Crystals of space group C2/m: computed refractive index, band gap and maximum zone-centre phonon frequency without LO shift

We calculated refractive index, band gap and maximum zone-centre phonon frequency without LO shift for 12 crystals of space group C2/m with PBE in VASP 6.6.1, and the results are collected in the table below.

| crystal | long-wavelength refractive index | band gap (eV) | max. phonon at Γ, no LO shift (cm⁻¹) |
|---|---|---|---|
| Sc2AlInN4 | 2.91 | 1.59 | 639.75 |
| HfSi3O8 | 1.99 | 3.42 | 860.24 |
| Li2CO3 | 1.61 | 4.48 | 1447.08 |
| MgV2O6 | 2.01 | 2.40 | 990.75 |
| TiSi3O8 | 2.14 | 1.73 | 861.64 |
| ZrSi3O8 | 2.03 | 3.01 | 849.30 |
| AlAuC2N4 | 2.20 | 2.07 | 2190.79 |
| Sc3AlIn2N6 | 2.94 | 1.59 | 630.40 |
| Ti3SiO8 | 2.63 | 1.47 | 794.22 |
| CaV2O6 | 1.94 | 2.68 | 982.49 |
| Mg4HfSiO8 | 1.83 | 3.30 | 716.94 |
| MgH4Cl2O2 | 1.57 | 5.33 | 3490.71 |

In most cases a higher refractive index goes along with a smaller band gap. Sc3AlIn2N6 goes against this: its refractive index is higher than that of Ti3SiO8 (2.94 against 2.63), yet its band gap is larger (1.59 eV against 1.47 eV). The refractive index drops steadily through TiSi3O8 2.14, ZrSi3O8 2.03, HfSi3O8 1.99, as one element moves down its group.